Computed densities of states near the Fermi level of crystals that contain copper

We calculated the densities of states near the Fermi level of 11 crystals that contain copper with PBEsol, using FLEUR, and collected the results in the table below. The crystal structures used here had been relaxed beforehand with PBE. The mean atomic mass in the table comes straight from the formula, not from the calculations.

| crystal | structure | DOS within 0.2 eV of the Fermi level (states/eV per atom) | mean atomic mass (u) |
|---|---|---|---|
| CdCu2Sn | P-6m2 | 0.47 | 90 |
| NiCu2Sn | F-43m | 0.40 | 76 |
| CoCu2Ag | Pmmm | 0.95 | 73 |
| SmCuBiO4 | I4mm | 0.87 | 70 |
| NiCu5 | P2/m | 0.45 | 63 |
| CaCu5 | P6/mmm | 0.43 | 60 |
| Fe5Cu3 | I4/mmm | 0.86 | 59 |
| Mg2ZnCu3 | R-3m | 0.40 | 51 |
| FeCuP | P-62m | 0.54 | 50 |
| Al3Ni2Cu3 | P-6m2 | 0.49 | 49 |
| LiCuH2 | P4/mmm | 0.07 | 18 |

In this table there is no clear relation between the mean atomic mass and the density of states near the Fermi level. With mean atomic masses of 60 u and 59 u, CaCu5 and Fe5Cu3 are almost level, but the density of states near the Fermi level separates them clearly: 0.43 states/eV per atom against 0.86 states/eV per atom. The density of states near the Fermi level is highest for CoCu2Ag (0.95 states/eV per atom) and lowest for LiCuH2 (0.07 states/eV per atom).